The table holds maximum shift of a host atom, outward shift of the neighbours and defect formation energy for 9 point defects in crystals that contain indium. The values come from SevenNet-l3i5 calculations run in SevenNet.

```
crystal,crystal structure,defect,max. shift of a host atom (Å),mean outward shift of neighbours (Å),defect formation energy (eV)
ScInCdO4,R3m,"Sc-on-Cd antisite, cell of 49 atoms",0.3,-0.184,-5.5
Sc3Al2InSb6,P4mm,"Al-on-In antisite, cell of 48 atoms",0.2,-0.177,-0.1
InHg,R-3m,"Hg vacancy, cell of 31 atoms",0.3,0.037,0.1
InAg3,P-3m1,"In vacancy, cell of 35 atoms",0.1,-0.070,0.2
In7SbAs6,I-4m2,"As-on-In antisite (site 4 of 4), cell of 28 atoms",0.2,-0.092,1.2
KInS2,R-3m,"In-on-K antisite, cell of 28 atoms",0.0,-0.005,1.9
Sc2AlInN4,Cm,"Al-on-Sc antisite (site 1 of 2), cell of 32 atoms",0.3,-0.116,1.9
Sc5InN6,P-3m1,"In-on-Sc antisite (site 1 of 3), cell of 36 atoms",0.1,0.041,4.6
Ga3InO6,Cm,"Ga vacancy (site 1 of 3), cell of 29 atoms",0.8,0.357,8.7
```

Outward shift of the neighbours and defect formation energy tend to rise together in this table. Compare the Hg vacancy in InHg with the Al-on-Sc antisite in Sc2AlInN4: outward shift of the neighbours 0.037 Å against -0.116 Å, defect formation energy 0.1 eV against 1.9 eV. The outward shift of the neighbours of the Hg vacancy in InHg is larger, yet its defect formation energy is lower. The mean outward shift of the neighbours is -0.109 Å among the 4 crystals that contain scandium and 0.045 Å among the rest.

All defects here are neutral. Energies are given for atom exchange with the pure elements.